For 13 crystals of space group Amm2 that contain arsenic I calculated the density and mean nearest-neighbour distance with LDA, running the calculations in VASP 6.6.1. The table lists the results. The column with the mean atomic mass comes from the formulas, not from the calculations.

| crystal | mean atomic mass (u) | density (g/cm³) | mean nearest-neighbour distance (Å) |
|---|---|---|---|
| Al4AsP3 | 34 | 2.76 | 2.37 |
| Ga4AsP3 | 56 | 4.58 | 2.35 |
| Al2In2SbAs3 | 79 | 4.96 | 2.53 |
| Ga3InAs2P2 | 67 | 5.03 | 2.39 |
| In4AsP3 | 78 | 5.11 | 2.54 |
| AlGa2InAs4 | 73 | 5.13 | 2.45 |
| AlIn3As4 | 84 | 5.33 | 2.53 |
| Ga3InSb2As2 | 90 | 5.66 | 2.53 |
| Ga2In2SbAs3 | 89 | 5.68 | 2.52 |
| In4As3N | 87 | 6.06 | 2.38 |
| Ga3InAs2N2 | 63 | 6.09 | 2.13 |
| TaWMoAs3 | 114 | 11.80 | 2.54 |
| HfTiOs2As2 | 126 | 13.71 | 2.53 |

In this table HfTiOs2As2 reaches the highest density, 13.71 g/cm³, while Al4AsP3 has the lowest density, 2.76 g/cm³. Crystals with a higher density mostly have a higher mean atomic mass as well. Ga3InAs2N2 has a higher density than Al2In2SbAs3 (6.09 g/cm³ against 4.96 g/cm³), yet its mean atomic mass is lower (63 u against 79 u). The larger volume per atom of Al2In2SbAs3 explains why it is less dense than Ga3InAs2N2 despite its heavier atoms. It is 26.3 Å³, while that of Ga3InAs2N2 is 17.1 Å³. Because density is mean atomic mass divided by volume per atom, this is the whole reason. The 4 crystals that contain phosphorus have a mean density of 4.37 g/cm³, the others one of 7.16 g/cm³. In the series Al4AsP3 2.76 g/cm³, Ga4AsP3 4.58 g/cm³, In4AsP3 5.11 g/cm³, only one element changes, moving down a group of the periodic table, and the density rises at every step.